The table lists the maximum zone-centre phonon frequency without LO shift and density of 7 crystals of space group Fmmm. We calculate all values with PET-MAD-S 1.6 in UPET.

| crystal | max. phonon at Γ, no LO shift (cm⁻¹) | density (g/cm³) |
|---|---|---|
| Nb2W3 | 188 | 14.6 |
| NbMo4 | 213 | 9.8 |
| Ga2TeS | 363 | 4.8 |
| Ta2F | 472 | 13.2 |
| Nb2F | 494 | 7.1 |
| V2F | 545 | 5.5 |
| SiC | 1158 | 2.9 |

A higher density mostly goes with a lower maximum zone-centre phonon frequency without LO shift in this set. One exception is Nb2F: its density is higher than that of Ga2TeS (7.1 g/cm³ against 4.8 g/cm³), yet its maximum zone-centre phonon frequency without LO shift is higher (494 cm⁻¹ against 363 cm⁻¹).